The table gives calculated minimum optical phonon frequency, volume per atom and formation energy for 9 crystals of space group P-3m1. The calculations were done in SevenNet at the SevenNet-0 level.

| crystal | min. optical phonon at Γ (cm⁻¹) | volume per atom (Å³) | formation energy (eV/atom) |
|---|---|---|---|
| Ba2TiNbS6 | −47.96 | 23.7 | −1.5836 |
| VMnBi2 | 85.84 | 23.0 | 0.2808 |
| PdPtTe2 | −30.64 | 22.4 | −0.3454 |
| SrLa2Sn3O9 | −201.95 | 15.2 | −2.1607 |
| Al6CoNi2 | 101.76 | 14.9 | −0.4905 |
| Ba2CaSn3O9 | −152.84 | 14.3 | −2.1856 |
| Sr3Hf2NbO9 | −82.17 | 14.0 | −3.1638 |
| Co2NiSi6 | 59.22 | 13.0 | −0.4534 |
| WMo2N3 | 51.09 | 10.3 | −0.4021 |

Looking at the minimum optical phonon frequency, the two ends are Al6CoNi2 (101.76 cm⁻¹) and SrLa2Sn3O9 (−201.95 cm⁻¹). Crystals with a higher formation energy mostly also have a higher minimum optical phonon frequency. One case that goes against this is PdPtTe2 compared with Al6CoNi2. With a formation energy of −0.3454 eV/atom against −0.4905 eV/atom, PdPtTe2 has the higher formation energy, but its minimum optical phonon frequency of −30.64 cm⁻¹ is lower than the 101.76 cm⁻¹ of Al6CoNi2. For the 3 crystals in the table that contain oxygen, the mean minimum optical phonon frequency comes to −145.65 cm⁻¹. For all the others it is 36.55 cm⁻¹. Negative entries in this phonon table are imaginary frequencies written with a minus sign. They show that the structure isn't stable as it is.